Below are 6 cobalt-doped crystals. Their density of states near the Fermi level, substitution energy and distance to the site's neighbours were computed at the PBEsol level with the unnamed plane-wave code.

```
crystal  crystal structure                      defect  DOS within 0.4 eV of the Fermi level (states/eV per atom)  substitution energy (eV)  mean distance to neighbours (Å)
PtMo3                Pm-3n  Co-doped, cell of 32 atoms                                                       1.02                       0.8                             2.71
Ru                     fcc  Co-doped, cell of 27 atoms                                                       1.03                       0.3                             2.65
Ni2Ge             P6_3/mmc  Co-doped, cell of 36 atoms                                                       0.59                       0.2                             2.59
WN                 WC type  Co-doped, cell of 36 atoms                                                       0.45                      -1.0                             2.25
Ni3S4                Fd-3m  Co-doped, cell of 28 atoms                                                       0.56                      -0.5                             2.22
Fe3C                  Pnma  Co-doped, cell of 32 atoms                                                       0.96                       0.0                             1.95
```

The highest density of states near the Fermi level in the table belongs to Co-doped Ru, at 1.03 states/eV per atom. The lowest belongs to Co-doped WN, at 0.45 states/eV per atom. Next we compare the density of states near the Fermi level with the substitution energy. Crystals with a higher density of states near the Fermi level mostly have a higher substitution energy as well. An example against the trend is Co-doped Ru compared with Co-doped PtMo3. With 1.03 states/eV per atom against 1.02 states/eV per atom, Co-doped Ru has the higher density of states near the Fermi level. Its substitution energy, however, is lower: 0.3 eV against 0.8 eV.

All defects here carry no charge. The energies refer to exchange of atoms with the pure elements.